**Films that contain oxygen: band gap, electron affinity and ionisation energy**

The numbers in this table are calculated, not measured: band gap, electron affinity and ionisation energy for 8 films that contain oxygen, from PBEsol runs in SIESTA 5.4.2. The crystal structures were relaxed beforehand with LDA.

| crystal | crystal structure | film | band gap (eV) | electron affinity (eV) | ionisation energy (eV) |
|---|---|---|---|---|---|
| LaTaO4(001) | P2_1/c | 7.6 Å | 4.0 | 1.6 | 5.575 |
| MgSiO3(001) | Pnma | 7.1 Å | 3.4 | 3.2 | 6.681 |
| Al2O3(001) | C2/m | 5.4 Å | 3.2 | 3.5 | 6.705 |
| KScO2(11-20) | R-3m | 7.9 Å | 3.1 | 0.4 | 3.469 |
| NaNbO3(11-20) | R3c | 8.1 Å | 2.8 | 4.2 | 6.936 |
| ScInO3(10-11) | R-3 | 13.2 Å | 2.4 | 3.5 | 5.929 |
| TaNbO5(100) | Pmn2_1 | 5.7 Å | 2.1 | 3.8 | 5.899 |
| TiO2(110) | P4_2/mnm | 12.9 Å | 2.0 | 5.2 | 7.247 |

The band gap runs from 2.0 eV for TiO2(110) up to 4.0 eV for LaTaO4(001). On the whole, crystals with a larger electron affinity have a smaller band gap, though not every pair follows this. Compare MgSiO3(001) with KScO2(11-20): electron affinity is 3.2 eV and 0.4 eV, band gap is 3.4 eV and 3.1 eV. So MgSiO3(001) has the larger electron affinity but the larger band gap.